# Data on density, band gap and volume per atom for crystals that contain indium

For 6 crystals that contain indium, the density, band gap and volume per atom were calculated with HSE06 using VASP 6.6.1 and are given below.

```
crystal    structure  density (g/cm³)  band gap (eV)  volume per atom (Å³)
V2GaInO8         P-1              5.3           3.74                10.872
AlInP2         I-42d              3.7           2.37                22.836
InAgTeSe  I2_12_12_1              5.7           0.98                31.145
In6AsN5         P31m              6.7           0.43                17.112
InTe       rock salt              6.7           0.00                29.881
InSb            R-3m              7.0           0.00                27.862
```

A higher density mostly goes with a smaller band gap. Compared with AlInP2, V2GaInO8 has a higher density, 5.3 g/cm³ against 3.7 g/cm³, and nevertheless a larger band gap, 3.74 eV against 2.37 eV.